### Comparison of formation energy, volume per atom and density across crystals that contain aluminium

Calculations with SevenNet-l3i5 in SevenNet were carried out for 9 crystals that contain aluminium, and the resulting formation energy, volume per atom and density are tabulated below.

| crystal | structure | formation energy (eV/atom) | volume per atom (Å³) | density (g/cm³) |
|---|---|---|---|---|
| Al5GaSb6 | Pm | -0.17 | 30.2 | 4.29 |
| Al2In2As3P | Pmm2 | -0.38 | 25.7 | 4.36 |
| BaAl2Ga2 | C2/m | -0.38 | 23.4 | 4.69 |
| AlGa2InP4 | C2 | -0.43 | 22.1 | 3.80 |
| Sc5Al2P7 | C2/m | -1.13 | 18.1 | 3.25 |
| AlI3O9 | P6_3 | -0.86 | 14.8 | 4.76 |
| LaNb2AlO8 | C2 | -2.76 | 12.0 | 5.55 |
| TaAlO4 | I-4m2 | -2.86 | 11.8 | 6.40 |
| AlGaInBN4 | Pm | -0.50 | 10.8 | 5.34 |

- At one end of the range lies TaAlO4, whose density of 6.40 g/cm³ is the highest in the table. At the other end lies Sc5Al2P7, with 3.25 g/cm³.
- If the crystals are compared pairwise, the one with the higher density mostly has the smaller volume per atom.
- An exception to this is found in Al2In2As3P and Sc5Al2P7. The density of Al2In2As3P is higher (4.36 g/cm³ against 3.25 g/cm³), yet its volume per atom is larger, at 25.7 Å³ compared with 18.1 Å³.
- The atoms of Al2In2As3P take up more room than those of Sc5Al2P7, yet Al2In2As3P has the higher density. The reason is that its atoms are heavier on average (67.42 u against 35.40 u), and density is the mean atomic mass divided by the volume per atom.